Calculations with PBEsol+D3(BJ) in GPAW 26.7.0 gave the band gap, ionisation energy and electron affinity of 10 films with (100) faces. These values are collected in the table. Relaxation of the structures was done first, with PBE.

| crystal | crystal structure | film | band gap (eV) | ionisation energy (eV) | electron affinity (eV) |
|---|---|---|---|---|---|
| Rb2SnO2(100) | P2_12_12_1 | 11.8 Å | 1.9 | 2.8 | 0.90 |
| Ga3BiAs2(100) | I-4m2 | 4.2 Å | 0.6 | 4.3 | 3.71 |
| Al2BN3(100) | Cmc2_1 | 13.4 Å | 3.0 | 5.0 | 2.00 |
| Cd3TeSeS(100) | Imm2 | 8.9 Å | 1.2 | 5.5 | 4.34 |
| MgO(100) | P4_2/mnm | 13.9 Å | 2.9 | 5.6 | 2.65 |
| Al4GaP5(100) | I-4 | 8.7 Å | 0.7 | 5.6 | 4.92 |
| Ag2IBr(100) | P4/nmm | 8.6 Å | 1.4 | 5.7 | 4.37 |
| GeO2(100) | rutile | 9.0 Å | 1.9 | 8.3 | 6.45 |
| SiGeO4(100) | P-42_1m | 8.7 Å | 2.7 | 8.4 | 5.63 |
| MgZnF4(100) | P-42_1m | 9.5 Å | 4.5 | 8.9 | 4.45 |

The ionisation energy is highest for MgZnF4(100) and lowest for Rb2SnO2(100). The values are 8.9 eV and 2.8 eV. Crystals with a higher ionisation energy mostly have a larger electron affinity as well. Check MgZnF4(100) and GeO2(100) for yourself. MgZnF4(100) has the higher ionisation energy (8.9 eV, against 8.3 eV for GeO2(100)), yet its electron affinity (4.45 eV) is smaller than that of GeO2(100) (6.45 eV).